**Computed transverse speed of sound and formation energy of crystals of space group P3m1 that contain platinum**

Each row is one of 7 crystals of space group P3m1 that contain platinum. The columns hold the transverse speed of sound and formation energy. We calculated them in UPET 0.3.1 with PET-OMat-S.

```
crystal     transverse speed of sound (km/s)  formation energy (eV/atom)
CuAgPt                                 1.992                     -0.0494
Fe2Co7Pt                               2.280                      0.0515
FePdPt                                 2.284                     -0.1341
AlPtIr                                 2.437                     -0.5591
Al3CuPt                                2.991                     -0.6064
Al3NiPt                                3.217                     -0.7899
Al6Ni2CuPt                             3.510                     -0.6101
```

The transverse speed of sound and the formation energy mostly move in opposite directions here. Where the transverse speed of sound is higher, the formation energy is usually lower. Take Fe2Co7Pt and CuAgPt. The transverse speed of sound of Fe2Co7Pt is higher, 2.280 km/s against 1.992 km/s. But its formation energy is higher, 0.0515 eV/atom against -0.0494 eV/atom. Among the crystals that contain aluminium, 4 in all, the mean formation energy is -0.6414 eV/atom. Among the others it is -0.0440 eV/atom.